The table lists 9 crystals that contain antimony with their density of states near the Fermi level and Fermi velocity. I calculated all values with PBE in FLEUR. The geometries come from an earlier relaxation with PBEsol.

| crystal | structure | DOS within 0.2 eV of the Fermi level (states/eV per atom) | mean Fermi velocity (×10⁵ m/s) |
|---|---|---|---|
| FeSb | NiAs type | 0.84 | 3.33 |
| Ca2SnSb | Amm2 | 0.56 | 4.78 |
| In2SbN | P3m1 | 0.38 | 4.84 |
| ScAlSb2 | P4/mmm | 0.41 | 5.58 |
| GaInSbN | P4/mmm | 0.58 | 6.56 |
| PdPtPbSb | P3m1 | 0.45 | 7.63 |
| GaAuPdSb | P3m1 | 0.34 | 8.48 |
| Ag2Sb | R-3m | 0.29 | 11.14 |
| AlSb | I-4m2 | 0.39 | 11.65 |

The highest density of states near the Fermi level in the table belongs to FeSb, at 0.84 states/eV per atom, and the lowest to Ag2Sb, at 0.29 states/eV per atom. As a rule, the density of states near the Fermi level is lower where the Fermi velocity is higher, with some exceptions. I note an exception in PdPtPbSb and In2SbN. The Fermi velocity is 7.63 ×10⁵ m/s for PdPtPbSb and 4.84 ×10⁵ m/s for In2SbN, and the density of states near the Fermi level is 0.45 states/eV per atom and 0.38 states/eV per atom, so the density of states near the Fermi level of PdPtPbSb is higher. Likewise, AlSb and GaAuPdSb do not follow the pattern. The higher Fermi velocity belongs to AlSb (11.65 ×10⁵ m/s vs. 8.48 ×10⁵ m/s for GaAuPdSb), while the density of states near the Fermi level of AlSb, 0.39 states/eV per atom, is higher than that of GaAuPdSb, 0.34 states/eV per atom.